# Point defects in crystals that contain silicon and their computed defect formation energy and outward shift of the neighbours

I calculated the defect formation energy and outward shift of the neighbours of 7 point defects in crystals that contain silicon with r2SCAN, using the unnamed code, and put the results in the table below.

```
crystal   crystal structure                                                                 defect  defect formation energy (eV)  mean outward shift of neighbours (Å)
Si11Ge3                  Cm                            Si vacancy (site 9 of 11), cell of 55 atoms                          3.70                                 -0.24
CeCo2Si2             I4/mmm                                           Si vacancy, cell of 24 atoms                          3.54                                  0.07
Co2NiSi6             I4/mmm                                           Ni vacancy, cell of 35 atoms                          2.65                                 -0.06
RuWSi                 P-62m                       W-on-Si antisite (3-fold site), cell of 27 atoms                          2.21                                  0.06
ThTc2Si2             I4/mmm  Tc vacancy, +1.6% biaxial strain in the (001) plane, cell of 24 atoms                          1.77                                 -0.01
Si2Ge3Sn               P3m1            Sn-on-Ge antisite (next to 1 Si and 3 Sn), cell of 24 atoms                          0.75                                  0.12
Pd2Si                  Pnma                                    Pd-on-Si antisite, cell of 24 atoms                          0.34                                  0.17
```

Of all the entries, the Pd-on-Si antisite in Pd2Si comes out with the largest outward shift of the neighbours (0.17 Å), while the smallest outward shift of the neighbours belongs to the Si vacancy in Si11Ge3 (-0.24 Å). I see a tendency for a larger outward shift of the neighbours to come with a lower defect formation energy, with a few entries that don't follow it. I'd point to the Si vacancy in CeCo2Si2 and the Tc vacancy in ThTc2Si2 as one exception. The outward shift of the neighbours is 0.07 Å for the Si vacancy in CeCo2Si2 and -0.01 Å for the Tc vacancy in ThTc2Si2, while the defect formation energy is 3.54 eV for the Si vacancy in CeCo2Si2 and 1.77 eV for the Tc vacancy in ThTc2Si2, so the defect formation energy of the Si vacancy in CeCo2Si2 is higher despite its larger outward shift of the neighbours.